## The density of states near the Fermi level, surface energy and work function of films that contain zirconium

Below are calculated values for 14 films that contain zirconium. The table gives the density of states near the Fermi level, surface energy and work function, computed with r2SCAN in VASP.

```
crystal          crystal structure    film  DOS within 0.2 eV of the Fermi level (states/eV per atom)  surface energy (J/m²)  work function (eV)
Zr3HfNbN5(010)                Imm2   9.0 Å                                                      0.306                  1.520                2.24
ZrHfNbN3(11-20)               P3m1   9.5 Å                                                      0.388                  2.550                3.14
Zr2HfN3(010)                  Immm   4.5 Å                                                      0.398                  1.620                2.55
ZrNb2CN2(010)                 Immm   4.5 Å                                                      0.420                  1.423                2.80
Zr2Hf3N5(010)                 Immm   9.0 Å                                                      0.434                  1.678                2.08
ZrSi(001)                     Pnma  10.6 Å                                                      0.639                  2.393                3.88
ZrAl3(100)                  I4/mmm   6.0 Å                                                      0.644                  1.840                4.36
Zr3O2(10-11)                  R-3c   6.9 Å                                                      0.680                  1.767                2.94
ZrNi2Si2(100)               I4/mmm   5.6 Å                                                      0.724                  2.400                4.56
ZrAlNi(10-10)                P-62m   5.9 Å                                                      0.777                  2.289                3.60
ZrOs2(10-10)              P6_3/mmc   4.5 Å                                                      1.123                  2.827                3.88
ZrTi2(11-20)                 P-6m2  11.7 Å                                                      1.404                  2.048                4.31
Zr2S(11-20)              CdI2 type   3.5 Å                                                      1.551                  1.688                3.67
ZrAg(001)                   P4/nmm   6.5 Å                                                      1.985                  2.610                3.91
```

As a tendency, the surface energy is higher in crystals whose work function is larger. An exception to the trend: ZrAl3(100) has a larger work function than ZrHfNbN3(11-20) (4.36 eV against 3.14 eV), but a lower surface energy (1.840 J/m² against 2.550 J/m²). The surface energy ranges from 1.423 J/m² for ZrNb2CN2(010) to 2.827 J/m² for ZrOs2(10-10).